### Crystals of three elements: maximum atomic spin moments

For 8 crystals of three elements, the maximum atomic spin moments were calculated with PBE using GPAW 26.7.0 with local orbitals, and the results are given below. The geometries are those obtained from an earlier relaxation with PBEsol. The column for the mean atomic mass is derived from the chemical formula of each crystal.

| crystal | structure | mean atomic mass (u) | max. spin moment of an atom (μB) |
|---|---|---|---|
| Li2VS2 | Fmm2 | 25.8 | 1.47 |
| NbV3O8 | Cmmm | 31.1 | 1.28 |
| NbMo3O8 | C222 | 42.4 | 1.71 |
| Li2VSe2 | Fmm2 | 44.6 | 2.42 |
| Fe2AsCl | P-6m2 | 55.5 | 1.84 |
| Fe4SbAs | P4mm | 70.0 | 2.40 |
| Fe2AsI | P-6m2 | 78.4 | 1.93 |
| InFe2Sb | P-6m2 | 87.1 | 2.05 |

The maximum atomic spin moment ranges from 1.28 μB for NbV3O8 to 2.42 μB for Li2VSe2. In general, a higher mean atomic mass goes with a larger maximum atomic spin moment in this table, although the relation does not hold for every pair. One deviation is found for Fe2AsI and Li2VSe2. The mean atomic mass is 78.4 u for Fe2AsI and 44.6 u for Li2VSe2, while the maximum atomic spin moment is 1.93 μB and 2.42 μB, so the maximum atomic spin moment of Fe2AsI is smaller despite its higher mean atomic mass.